Notes on elastic constant C11, formation energy and Debye temperature of crystals of four elements

I ran PET-OMat-S calculations in UPET for 11 crystals of four elements and collected their elastic constant C11, formation energy and Debye temperature in the table below.

\begin{tabular}{lrrr}
\hline
crystal & C11 (GPa) & formation energy (eV/atom) & elastic Debye temperature (K) \\
\hline
Fe5Co2PdPt2 (P4/mmm) & 276 & -0.11 & 370.60 \\
SrLiAl3P4 (P-43m) & 83 & -0.58 & 266.61 \\
Ti2MoCN2 (P3m1) & 452 & -1.08 & 694.53 \\
In8Co2AgAu (P422) & 92 & 0.01 & 161.06 \\
TaNbCr2C2 (P3m1) & 410 & -0.25 & 475.00 \\
TiVWC2 (R3m) & 437 & -0.49 & 561.20 \\
Ca6SnBiN2 (Fm-3m) & 105 & -0.94 & 363.80 \\
Ti4WCN4 (P3m1) & 510 & -1.06 & 695.31 \\
ZrVSiC (R3m) & 230 & -0.51 & 412.91 \\
TaMnAlNi (F-43m) & 238 & -0.33 & 366.13 \\
TiCoPt3Si10 (R3m) & 185 & -0.38 & 320.18 \\
\hline
\end{tabular}

Sorting by elastic constant C11 roughly sorts by Debye temperature too, since higher elastic constants C11 tend to come with higher Debye temperatures. I note Fe5Co2PdPt2 against ZrVSiC as an exception: the elastic constant C11 is 276 GPa vs. 230 GPa, so the elastic constant C11 of Fe5Co2PdPt2 is higher, while its Debye temperature, 370.60 K, is lower than the 412.91 K I get for ZrVSiC. Among the entries, 5 crystals contain carbon. Their mean elastic constant C11 is 408 GPa, while the others average 163 GPa. Of all entries, Ti4WCN4 comes out with the highest elastic constant C11 (510 GPa). The lowest elastic constant C11 is that of SrLiAl3P4, at 83 GPa.